We calculated the lattice parameter b, density and lattice parameter a of 11 crystals of space group P2/m that contain carbon. The method was MACE-MPA-0. The program was MACE 0.3.16. The results are collected in the table below. The mean atomic mass is not a calculated result. It follows directly from the chemical formula.

| crystal | b (Å) | mean atomic mass (u) | density (g/cm³) | a (Å) |
|---|---|---|---|---|
| CaAl2C2 | 3.260 | 24 | 2.67 | 4.10 |
| CaGa2C2 | 3.348 | 41 | 4.45 | 4.09 |
| CaIn2C2 | 3.578 | 59 | 5.20 | 4.03 |
| Ti6CN5 | 3.009 | 31 | 5.32 | 5.20 |
| Ti6TaWC8 | 3.071 | 47 | 7.54 | 5.32 |
| ZrNb2Mo3C6 | 3.151 | 53 | 7.89 | 5.48 |
| ZrHfCN | 3.265 | 74 | 10.00 | 5.64 |
| ZrTa2Mo3C6 | 3.146 | 68 | 10.11 | 5.47 |
| TiTa2NbC4 | 3.141 | 69 | 10.40 | 5.45 |
| ZrHf2C3 | 3.307 | 81 | 10.48 | 5.73 |
| Ta3NbC2 | 3.131 | 110 | 13.17 | 5.44 |

Which crystal has the largest lattice parameter a? The answer is ZrHf2C3, with 5.73 Å. The smallest lattice parameter a is found for CaIn2C2, with 4.03 Å. There is a tendency in the table. Crystals with a larger lattice parameter a generally show a higher density. It holds for most crystals, but not necessarily for all. Here is one exception. The lattice parameter a of ZrHfCN is 5.64 Å, and that of Ta3NbC2 is 5.44 Å. So ZrHfCN has the larger lattice parameter a. But the density of ZrHfCN is lower: 10.00 g/cm³, compared with 13.17 g/cm³ for Ta3NbC2. Likewise, CaAl2C2 and CaIn2C2 do not fit the tendency. The lattice parameter a of CaAl2C2, 4.10 Å, is larger than the 4.03 Å of CaIn2C2. Even so, CaAl2C2 has the lower density. Its value is 2.67 g/cm³, while CaIn2C2 has 5.20 g/cm³. Compare ZrNb2Mo3C6 and Ta3NbC2. Their lattice parameter a is almost the same, 5.48 Å and 5.44 Å. Their density is clearly different, 7.89 g/cm³ and 13.17 g/cm³.

Not every crystal here has been made. Some exist only on paper, and calculations of this kind cannot tell us which ones can be.